Values of band gaps calculated for crystals that contain arsenic

For 9 crystals that contain arsenic, the band gaps given below were calculated with PBE+D3(BJ) in GPAW. Structural relaxation preceded these calculations and used PBEsol. The mean atomic mass is not a calculated result but follows directly from the chemical formula.

```
crystal       structure  band gap (eV)  mean atomic mass (u)
Al3Ga3AsP5           Cm           1.47                    43
Ga6AsP5            P3m1           1.37                    54
Al6SbAs2P3           C2           0.97                    44
Ga4As2PN            I-4           0.52                    59
Mg3SbAs            Pmm2           0.34                    54
AlGa2In3As6       P-4m2           0.19                    80
Ga6Sb5As           P3m1           0.00                    92
GaSbAsP            P3m1           0.00                    74
Ga4In4SbAs6P         Pm           0.00                    84
```

Averaged over the 5 crystals that contain antimony, the band gap is 0.26 eV, against 0.89 eV for the rest. Crystals with a larger band gap tend to have a lower mean atomic mass. The trend does not hold for Ga6AsP5 relative to Al6SbAs2P3. The band gap is larger for Ga6AsP5 (1.37 eV) than for Al6SbAs2P3 (0.97 eV), while the mean atomic mass is higher for Ga6AsP5 (54 u) than for Al6SbAs2P3 (44 u). Some of the crystals considered exist only on paper, and calculations of this kind cannot show whether all of them can be made.